Table of shear modulus and minimum optical phonon frequency for crystals of three elements

The table lists shear modulus and minimum optical phonon frequency for 6 crystals of three elements. All values were calculated with PET-OMat-S in UPET.

\begin{tabular}{lrrr}
\hline
crystal & structure & shear modulus (GPa) & min. optical phonon at Γ (cm⁻¹) \\
\hline
SrMg2Al2 & Cm & 19.53 & 76.0 \\
Ni3Pd3Sn2 & Pm & 39.38 & 78.0 \\
Cu2AgPt & Pmm2 & 44.17 & 84.2 \\
MnCoPd2 & Pmmm & 63.43 & 98.8 \\
Co5RhW2 & Amm2 & 136.27 & 101.7 \\
Mn2Ni3Pd3 & P4mm & 69.13 & 113.0 \\
\hline
\end{tabular}

Crystals with a higher minimum optical phonon frequency mostly have a higher shear modulus as well. The rule has exceptions. One exception is Mn2Ni3Pd3. Its minimum optical phonon frequency of 113.0 cm⁻¹ exceeds the 101.7 cm⁻¹ of Co5RhW2. Its shear modulus, 69.13 GPa, is nevertheless lower than the 136.27 GPa of Co5RhW2. Of the crystals in the table, Co5RhW2 has the highest shear modulus, at 136.27 GPa. The lowest shear modulus belongs to SrMg2Al2, at 19.53 GPa.